The table below gives the distance to the site's neighbours and change in volume per atom of 15 point defects in crystals that contain gallium. All values were obtained from PBEsol calculations carried out in VASP 6.6.1.

| crystal | crystal structure | defect | mean distance to neighbours (Å) | change in volume (%) |
|---|---|---|---|---|
| AlGaInN3 | P3m1 | 25% Ge | 1.96 | 0.83 |
| GaInAs2 | R3m | 25% Zn, −1% biaxial strain in the (0001) plane | 2.44 | −1.78 |
| GaCuSe2 | I-42d | 12.5% Mg | 2.56 | 2.89 |
| Ga2InN3 | P3m1 | 8.33% Ge | 1.91 | 0.20 |
| GaInSb2 | R3m | 14.3% Zn, −1.5% biaxial strain in the (0001) plane | 2.60 | −0.59 |
| GaB4N5 | R3m | 6.67% C | 1.55 | 0.24 |
| Al4Ga2As5P | P3m1 | 6.25% Be | 2.27 | −1.23 |
| Ga2SbAs | P-4m2 | 25% Sn, +2.4% biaxial strain in the (001) plane | 2.60 | 0.12 |
| GaIn3Sb4 | P3m1 | 6.25% Te | 2.85 | 0.91 |
| Al5GaSbAs3P2 | Cm | 20% Zn | 2.51 | −1.35 |
| GaSb | wurtzite | 12.5% Ge | 2.71 | 1.08 |
| Al5GaN6 | P3m1 | Se-doped, cell of 48 atoms | 2.30 | 3.40 |
| AlGaIn2Sb4 | Amm2 | Mg-doped, cell of 32 atoms | 2.76 | −0.48 |
| GaInP2 | R3m | Hg-doped, cell of 28 atoms | 2.49 | −0.47 |
| Al2GaP3 | Imm2 | Si-doped, −2% biaxial strain in the (100) plane, cell of 30 atoms | 2.27 | −0.29 |

At 3.40 %, the change in volume per atom of Se-doped Al5GaN6 is the largest in the set. The smallest value, −1.78 %, belongs to GaInAs2 with 25% Zn. The change in volume per atom gives no useful indication of the distance to the site's neighbours for the crystals listed here. Of the crystals in the table, 4 contain arsenic. Their mean change in volume per atom is −1.06 %, whereas the remaining crystals average 0.70 %.